Below are 8 crystals of space group R-3m. We calculated their band gaps with LDA (VWN), using FLEUR MaX-R8.1. We did not relax the structures with the same method. The relaxation was done before, with PBEsol. The mean atomic mass is taken from the formula. It is not a result of the calculations.

```
crystal  band gap (eV)  mean atomic mass (u)
AlBN2              2.7                 16.45
Si5SnN8            2.4                 26.51
NaSbN2             1.6                 43.19
K4HgAs2            0.6                 72.40
Ta2Nb3             0.0                128.12
CoPtO2             0.0                 71.50
SnP3               0.0                 52.91
Ta2Re3             0.0                184.11
```

Take the 3 crystals that contain nitrogen. On average, their band gap is 2.2 eV. The other crystals average 0.1 eV. Crystals with a higher mean atomic mass tend to have a smaller band gap. The trend is not strict. For K4HgAs2 the mean atomic mass is 72.40 u, for SnP3 it is 52.91 u. So K4HgAs2 has the higher mean atomic mass. But the band gap of K4HgAs2 (0.6 eV) is larger than that of SnP3 (0.0 eV).